The table below lists the substitution energy and density of states near the Fermi level of 18 silver-doped crystals, as I calculated them with r2SCAN in the unnamed code.

```
crystal,crystal structure,defect,substitution energy (eV),DOS within 0.4 eV of the Fermi level (states/eV per atom)
CdCu2SnTe2Se2,Fmm2,"Ag-doped, cell of 32 atoms",0.1,0.1
AlCuPt2,P4/mmm,"Ag-doped, cell of 32 atoms",0.9,0.2
Ru2B3,P6_3/mmc,"Ag-doped, cell of 40 atoms",4.4,0.2
CuAu,P4/mmm,"Ag-doped, cell of 32 atoms",0.3,0.3
Ni3PtSi4,Pm,"Ag-doped, cell of 32 atoms",2.7,0.3
SrCu2O3,Cmmm,"Ag-doped, cell of 36 atoms",1.4,0.3
Cu3Pd,Cu3Au type,"Ag-doped, cell of 32 atoms",0.6,0.3
In2Au,antifluorite,"Ag-doped, cell of 24 atoms",0.8,0.3
Au2PdSn3,R-3c,"Ag-doped, cell of 24 atoms",1.1,0.3
In3Au4Sn3,P3m1,"Ag-doped, cell of 30 atoms",0.6,0.3
ThAl2Au2,P4/nmm,"Ag-doped, cell of 30 atoms",1.3,0.4
WN,WC type,"Ag-doped, cell of 36 atoms",0.4,0.4
In2AuSn2,C222,"Ag-doped, cell of 30 atoms",0.6,0.4
TiAu,P4/nmm,"Ag-doped, cell of 32 atoms",0.8,0.5
Nb3Au2,I4/mmm,"Ag-doped, cell of 25 atoms",0.7,0.6
Ir3Mo,P6_3/mmc,"Ag-doped, cell of 24 atoms",2.2,0.6
VIr3,I4/mmm,"Ag-doped, cell of 32 atoms",1.6,0.7
V3Pd,Pm-3n,"Ag-doped, cell of 32 atoms",1.7,1.3
```

Sorting the crystals by density of states near the Fermi level does not bring their substitution energy into any recognisable order. The substitution energy of Ag-doped Ru2B3, 4.4 eV, is the highest in the table, and that of Ag-doped CdCu2SnTe2Se2, 0.1 eV, is the lowest.

The defects are neutral, and their energies are for atoms exchanged with the pure elements.